Table of formation energy and mean nearest-neighbour distance for crystals of space group R-3m

Calculations with PBEsol in VASP yield the formation energy and mean nearest-neighbour distance for 9 crystals of space group R-3m. These values make up the table.

```
crystal     formation energy (eV/atom)  mean nearest-neighbour distance (Å)
AlB12C2                         -0.040                               1.6707
ZrTaW2Mo4                       -0.086                               2.7286
Mg6AsP3                         -0.463                               2.5931
CaSnS2                          -1.284                               2.8457
CaPbS2                          -1.356                               2.8638
CaGeS2                          -1.176                               2.7459
Li2Mg4CoAu                      -0.176                               2.7003
Zr3HfS8                         -1.372                               2.5320
AmRbO2F2                        -2.829                               2.2110
```

The mean nearest-neighbour distance ranges from 1.6707 Å for AlB12C2 to 2.8638 Å for CaPbS2. Sorting the crystals by mean nearest-neighbour distance leaves their formation energies without a recognizable pattern. Down the group, the mean nearest-neighbour distance increases without interruption: CaGeS2 2.7459 Å, CaSnS2 2.8457 Å, CaPbS2 2.8638 Å.